We calculate the Young's modulus and elastic constant C11 of 6 crystals that contain ruthenium with GFN1-xTB, using tblite, and collect the results in the table below.

| crystal | structure | Young's modulus (GPa) | C11 (GPa) |
|---|---|---|---|
| RuO2 | rutile | 184 | 226.51 |
| RuO2 | Pa-3 | 208 | 281.41 |
| NbRu11 | R32 | 343 | 391.30 |
| NbRu3O8 | R-3 | 68 | 179.72 |
| TaRu11 | R32 | 371 | 427.30 |
| Ru11W | R32 | 354 | 412.08 |

Of all crystals in the table, TaRu11 has the highest elastic constant C11 (427.30 GPa) and NbRu3O8 the lowest (179.72 GPa). Without exception, the crystals stand in the same order for elastic constant C11 as for Young's modulus. Averaging the elastic constant C11 gives 229.21 GPa over the 3 crystals that contain oxygen and 410.23 GPa over the others.